# Table of density, maximum zone-centre phonon frequency without LO shift, minimum optical phonon frequency and Fermi velocity for crystals that contain carbon

We ran PW91 calculations in SIESTA for 6 crystals that contain carbon and report their density, maximum zone-centre phonon frequency without LO shift, minimum optical phonon frequency and Fermi velocity in the following table.

| crystal | density (g/cm³) | max. phonon at Γ, no LO shift (cm⁻¹) | min. optical phonon at Γ (cm⁻¹) | mean Fermi velocity (×10⁵ m/s) |
|---|---|---|---|---|
| TiAlWC (R3m) | 8.1 | 689.98 | 149.08 | 3.2 |
| HfAlC2 (R-3m) | 8.3 | 654.37 | 174.16 | 4.6 |
| TaVC2 (P4/mmm) | 10.3 | 675.94 | 201.55 | 5.1 |
| TiWCN (R3m) | 10.4 | 691.94 | 167.58 | 6.0 |
| TaNbC2 (P4/mmm) | 11.0 | 610.48 | 175.86 | 8.5 |
| TaAlWC (R3m) | 11.7 | 683.89 | 120.19 | 3.7 |

As a rule, the minimum optical phonon frequency tends to be higher where the Fermi velocity is higher. Against the tendency, the minimum optical phonon frequency of TiWCN is lower than that of HfAlC2 (167.58 cm⁻¹ against 174.16 cm⁻¹), even though TiWCN has the higher Fermi velocity (6.0 ×10⁵ m/s against 4.6 ×10⁵ m/s).

The densities here come from PW91, which usually gives volumes slightly larger than measured and therefore densities slightly too low. The calculations do not establish that all of these crystals can be made, and a few of them exist only on paper.